Crystals of space group Fm-3m that contain oxygen with their computed density and lattice parameter a

We calculated the density and lattice parameter a for 20 crystals of space group Fm-3m that contain oxygen using PBE in CP2K, and the results are gathered in the table. The mean atomic mass is not a calculated result. It follows directly from the chemical formula.

<table>
<tr><th>crystal</th><th>mean atomic mass (u)</th><th>density (g/cm³)</th><th>a (Å)</th></tr>
<tr><td>Sr2ZnMoO6</td><td>43.3</td><td>5.5</td><td>8.044</td></tr>
<tr><td>WMoO6</td><td>47.0</td><td>5.6</td><td>7.638</td></tr>
<tr><td>BaSrMn2O6</td><td>43.1</td><td>5.9</td><td>7.845</td></tr>
<tr><td>Sr2GaSbO6</td><td>46.3</td><td>5.9</td><td>8.029</td></tr>
<tr><td>WTeO6</td><td>50.9</td><td>5.9</td><td>7.694</td></tr>
<tr><td>ScTaGe2O6</td><td>46.7</td><td>6.0</td><td>8.036</td></tr>
<tr><td>KLaSn2O6</td><td>51.1</td><td>6.1</td><td>8.237</td></tr>
<tr><td>Ba2CoMoO6</td><td>52.6</td><td>6.4</td><td>8.166</td></tr>
<tr><td>Ba2ZnTeO6</td><td>56.4</td><td>6.5</td><td>8.304</td></tr>
<tr><td>Ba2MgWO6</td><td>57.9</td><td>6.9</td><td>8.220</td></tr>
<tr><td>Ba2BiSbO6</td><td>70.1</td><td>6.9</td><td>8.752</td></tr>
<tr><td>Ba2ZrPbO6</td><td>66.9</td><td>7.0</td><td>8.614</td></tr>
<tr><td>Ba2TaSnO6</td><td>67.0</td><td>7.1</td><td>8.542</td></tr>
<tr><td>YNbPb2O6</td><td>69.2</td><td>7.7</td><td>8.431</td></tr>
<tr><td>Ba2IrBiO6</td><td>77.2</td><td>8.0</td><td>8.618</td></tr>
<tr><td>TiSnPb2O6</td><td>67.7</td><td>8.4</td><td>8.135</td></tr>
<tr><td>YPb2BiO6</td><td>80.8</td><td>8.4</td><td>8.621</td></tr>
<tr><td>LuAl2BiO6</td><td>53.4</td><td>8.4</td><td>7.499</td></tr>
<tr><td>LuNbPb2O6</td><td>77.8</td><td>8.8</td><td>8.363</td></tr>
<tr><td>AlPb2BiO6</td><td>74.6</td><td>9.2</td><td>8.134</td></tr>
</table>

By and large, the lattice parameter a and the mean atomic mass rise together here: where the lattice parameter a is larger, the mean atomic mass is usually higher too. A case that breaks the pattern is Sr2ZnMoO6. Its lattice parameter a of 8.044 Å is larger than the 7.499 Å of LuAl2BiO6, and yet its mean atomic mass, at 43.3 u, is lower than the 53.4 u of LuAl2BiO6.